### Crystals that contain tantalum and their mean nearest-neighbour distance and density of states near the Fermi level

Below are 8 crystals that contain tantalum. Their mean nearest-neighbour distance and density of states near the Fermi level were calculated with revTPSS. The program was VASP.

```
crystal	structure	mean nearest-neighbour distance (Å)	DOS within 0.2 eV of the Fermi level (states/eV per atom)
TaGe	zinc blende	2.510	0.777
TaGe2Sb	R3m	2.637	0.563
Ta3Ge5	Pmmm	2.618	0.450
TaSi3Ge4	P-43m	2.442	0.447
Ta2NbSi6	C222	2.567	0.369
HfTaC2	P-3m1	2.293	0.288
Hf2Ta3C5	C2/m	2.239	0.261
TaNb2N3	P-6m2	2.231	0.090
```

Crystals with a higher density of states near the Fermi level mostly have a larger mean nearest-neighbour distance as well. An exception is TaGe. Its density of states near the Fermi level of 0.777 states/eV per atom is higher than the 0.450 states/eV per atom of Ta3Ge5. Its mean nearest-neighbour distance of 2.510 Å is smaller than the 2.618 Å of Ta3Ge5. The density of states near the Fermi level ranges from 0.090 states/eV per atom for TaNb2N3 to 0.777 states/eV per atom for TaGe. Split the table into two groups. The 4 crystals that contain germanium have a mean density of states near the Fermi level of 0.559 states/eV per atom. The rest have a mean of 0.252 states/eV per atom.